This table holds calculated values of the maximum atomic spin moment and maximum gap near the Fermi level for 15 point defects in crystals that contain oxygen. The calculations were done in VASP at the PBEsol level. Before these calculations, the structures were relaxed with a different method, PBE.

\begin{tabular}{lrrrr}
\hline
crystal & crystal structure & defect & max. spin moment of an atom (μB) & max. gap near the Fermi level (eV) \\
\hline
TiGeO4 & Cmmm & V-doped, cell of 24 atoms & 0.81 & 0.65 \\
Zr3HfO8 & I-42m & Nb-doped, cell of 24 atoms & 0.73 & 3.24 \\
ZrHfSi2O8 & I-4m2 & Si vacancy (site 2 of 2), cell of 35 atoms & 0.69 & 3.67 \\
ZrHfTi2O8 & I-4m2 & Ti vacancy (site 2 of 2), cell of 35 atoms & 0.61 & 2.14 \\
SiGe3O8 & P2/m & 3.12\% N & 0.53 & 1.11 \\
LaTaO4 & Cmc2\_1 & N-doped, cell of 24 atoms & 0.48 & 2.11 \\
MgZn2O3 & Cmc2\_1 & Zn vacancy (site 1 of 2), cell of 23 atoms & 0.35 & 1.58 \\
Mg2C2S3O3 & C2 & N-doped, cell of 30 atoms & 0.35 & 2.15 \\
Ca2WMoO8 & I-4 & Y-doped, cell of 24 atoms & 0.32 & 3.36 \\
La4Ti3O12 & R-3 & Hf-doped, cell of 38 atoms & 0.30 & 2.59 \\
ZrHfO4 & P-4m2 & 6.25\% F & 0.28 & 4.02 \\
TiO2 & P3\_121 & H interstitial, cell of 28 atoms & 0.21 & 3.32 \\
LaYAl2O6 & Imm2 & Hg-doped, cell of 40 atoms & 0.20 & 3.43 \\
Ge2N2O & Cmc2\_1 & N vacancy, cell of 29 atoms & 0.17 & 1.26 \\
BiPO5 & Cc & Ge-doped, cell of 42 atoms & 0.17 & 1.68 \\
\hline
\end{tabular}

If we compare the maximum gap near the Fermi level with the maximum atomic spin moment, no consistent pattern appears for these crystals.